Crystals that contain gallium compared by band gap, density and mean nearest-neighbour distance

The following table gives calculated values of band gap, density and mean nearest-neighbour distance for 9 crystals that contain gallium. All values were obtained with r2SCAN in VASP.

| crystal | structure | band gap (eV) | density (g/cm³) | mean nearest-neighbour distance (Å) |
|---|---|---|---|---|
| Ga2S3 | Imm2 | 1.96 | 3.579 | 2.25 |
| AlGa2InP2N2 | P2 | 0.00 | 4.702 | 2.10 |
| Al3GaInSb5 | Cm | 1.05 | 4.768 | 2.68 |
| ScAlGaInN4 | Pm | 2.44 | 5.069 | 1.96 |
| Ga8GeSnO16 | P-1 | 2.84 | 5.685 | 1.87 |
| YGa2 | P6/mmm | 0.00 | 6.069 | 2.67 |
| GaBi2SbTe6 | Cm | 0.00 | 6.818 | 2.88 |
| GaBiTe3 | C2/m | 0.00 | 7.064 | 2.87 |
| Nb6AlGa | Pm-3 | 0.00 | 7.869 | 2.63 |

A larger band gap is, for the most part, accompanied by a smaller mean nearest-neighbour distance. One departure concerns Al3GaInSb5 and AlGa2InP2N2. With a band gap of 1.05 eV, Al3GaInSb5 exceeds AlGa2InP2N2 (0.00 eV), while its mean nearest-neighbour distance, at 2.68 Å, is larger than that of AlGa2InP2N2, at 2.10 Å. GaBi2SbTe6 stands at the upper end of the range, with a mean nearest-neighbour distance of 2.88 Å, and Ga8GeSnO16 at the lower end, with 1.87 Å.